# Surface energy, ionisation energy, minimum direct gap and electron affinity across films with (11-20) faces

Each row is one of 15 films with (11-20) faces. The columns give surface energy, ionisation energy, minimum direct gap and electron affinity. Every value was calculated with PBEsol, using GPAW.

| crystal | crystal structure | film | surface energy (J/m²) | ionisation energy (eV) | minimum direct gap (eV) | electron affinity (eV) |
|---|---|---|---|---|---|---|
| In2AsP(11-20) | P3m1 | 6.3 Å | 0.585 | 5.4 | 1.4 | 4.294 |
| ScInN2(11-20) | R-3m | 6.5 Å | 2.112 | 4.4 | 0.4 | 3.978 |
| CaZn2Sb2(11-20) | P-3m1 | 6.6 Å | 0.585 | 4.0 | 0.7 | 3.653 |
| Al3Ga2Sb5(11-20) | R3m | 4.3 Å | 0.510 | 5.0 | 1.4 | 3.780 |
| GaInAsN(11-20) | P3m1 | 3.8 Å | 0.607 | 5.3 | 2.0 | 3.350 |
| Al2SbAs(11-20) | R3m | 4.2 Å | 0.559 | 5.4 | 1.8 | 3.785 |
| CsBiF6(11-20) | R-3 | 4.0 Å | 0.076 | 9.4 | 3.6 | 5.842 |
| AlInTeC(11-20) | R3m | 7.2 Å | 0.428 | 4.6 | 0.6 | 4.219 |
| CsRbH2(11-20) | R-3m | 8.6 Å | 0.235 | 3.0 | 2.1 | 0.864 |
| Ga5Sb3As2(11-20) | R3m | 8.4 Å | 0.545 | 4.7 | 1.0 | 4.020 |
| AlAs(11-20) | wurtzite | 6.0 Å | 0.786 | 5.5 | 1.3 | 4.535 |
| KAsF6(11-20) | R-3 | 3.7 Å | 0.072 | 9.4 | 5.6 | 3.770 |
| MgZnSe2(11-20) | P3m1 | 4.1 Å | 0.365 | 6.3 | 2.9 | 3.339 |
| InAlSb2(11-20) | P3m1 | 6.7 Å | 0.487 | 5.0 | 0.9 | 4.518 |
| VAlC2(11-20) | P6_3mc | 8.2 Å | 2.204 | 4.5 | 0.4 | 4.122 |

The trend is positive. A higher ionisation energy usually comes with a larger minimum direct gap. InAlSb2(11-20) goes against this trend. Its ionisation energy is higher than that of CsRbH2(11-20), 5.0 eV against 3.0 eV. Yet its minimum direct gap is smaller, 0.9 eV against 2.1 eV.